## Crystals of three elements: Poisson's ratio, maximum zone-centre phonon frequency without LO shift and Debye temperature

This table covers 11 crystals of three elements. For each crystal it gives Poisson's ratio, maximum zone-centre phonon frequency without LO shift and Debye temperature. The values come from SevenNet-l3i5 calculations run in SevenNet.

```
crystal         Poisson's ratio  max. phonon at Γ, no LO shift (cm⁻¹)  elastic Debye temperature (K)
Gd2SeS (R-3m)             0.316                                260.63                            236
YTaS4 (C2/c)              0.324                                413.08                            281
CaPbF4 (R-3m)             0.318                                308.84                            299
CoNiPt (P3m1)             0.335                                293.59                            311
Sr2NF (Fd-3m)             0.244                                401.24                            332
NbMoN (P3m1)              0.379                                435.92                            369
MgZn5O6 (Cm)              0.357                                550.60                            411
Ir3RuO8 (Cmmm)            0.364                                687.80                            414
HfMnO3 (R3c)              0.319                                722.47                            437
Zr3HfO8 (P1)              0.300                                721.39                            513
AlFe3O6 (R3)              0.210                                638.17                            656
```

In this table, the Debye temperature and the Poisson's ratio show no clear relation. The highest Poisson's ratio in the table is that of NbMoN, 0.379. The lowest is that of AlFe3O6, 0.210.